This memo covers 6 films that contain silicon. Their surface energy, density of states near the Fermi level and mean nearest-neighbour distance come from PBEsol calculations run in GPAW 26.7.0 and are given in the table that follows.

```
crystal	crystal structure	film	surface energy (J/m²)	DOS within 0.2 eV of the Fermi level (states/eV per atom)	mean nearest-neighbour distance (Å)
WMoSi2(10-10)	P-3m1	5.4 Å	2.3	0.849	2.467
TiMoSi2(010)	P-6m2	4.4 Å	2.2	0.912	2.485
CoCuSi2(010)	Pmc2_1	16.9 Å	1.9	0.408	2.288
ZrSi(110)	Cmcm	14.0 Å	2.6	0.629	2.561
NiPdSi2(110)	P2_1/m	8.6 Å	1.8	0.330	2.264
SiSn3(110)	I-42d	11.2 Å	0.5	0.385	2.728
```

In most rows, a higher surface energy is paired with a higher density of states near the Fermi level. Treat this as a tendency, not a rule. When ZrSi(110) and TiMoSi2(010) are compared, the tendency is reversed: ZrSi(110) has the higher surface energy, 2.6 J/m² against 2.2 J/m², yet its density of states near the Fermi level is lower, 0.629 states/eV per atom against 0.912 states/eV per atom. Of the crystals listed, ZrSi(110) has the highest surface energy (2.6 J/m²) and SiSn3(110) has the lowest surface energy (0.5 J/m²).